# Transverse speed of sound and elastic constant C11 across crystals of space group R3 that contain oxygen

Using VASP with PBEsol, we calculated the transverse speed of sound and elastic constant C11 of 13 crystals of space group R3 that contain oxygen. The table summarises these values. The mean atomic mass is not a calculated result. It follows directly from the chemical formula.

| crystal | mean atomic mass (u) | transverse speed of sound (km/s) | C11 (GPa) |
|---|---|---|---|
| LuAl3O6 | 35 | 4.20 | 388.2 |
| MgZnGe2O6 | 33 | 3.82 | 355.2 |
| Lu2ScAlO6 | 52 | 3.33 | 323.0 |
| YScAlInO6 | 37 | 3.85 | 321.4 |
| LuAlIn2O6 | 53 | 3.19 | 317.7 |
| Sc2AlBiO6 | 42 | 3.56 | 302.3 |
| Lu2GaInO6 | 63 | 2.85 | 292.6 |
| In3BiO6 | 65 | 2.57 | 248.5 |
| KLiTa2O6 | 50 | 2.19 | 187.9 |
| Li2NbBiO6 | 41 | 2.23 | 162.9 |
| TiPbBi2O6 | 77 | 1.43 | 160.7 |
| CsCdP3O6 | 39 | 2.30 | 52.8 |
| KHgAs3O6 | 51 | 1.36 | 39.6 |

Among these crystals, LuAl3O6 has the highest transverse speed of sound, at 4.20 km/s, and KHgAs3O6 the lowest transverse speed of sound, at 1.36 km/s. There is a general tendency for the transverse speed of sound to be higher in crystals whose elastic constant C11 is higher. An exception appears with KLiTa2O6 and CsCdP3O6. The transverse speed of sound of KLiTa2O6 is lower (2.19 km/s, against 2.30 km/s for CsCdP3O6), even though KLiTa2O6 has the higher elastic constant C11 (187.9 GPa, against 52.8 GPa). For the 5 crystals that contain aluminium, the mean transverse speed of sound comes to 3.63 km/s. The remaining crystals average 2.34 km/s.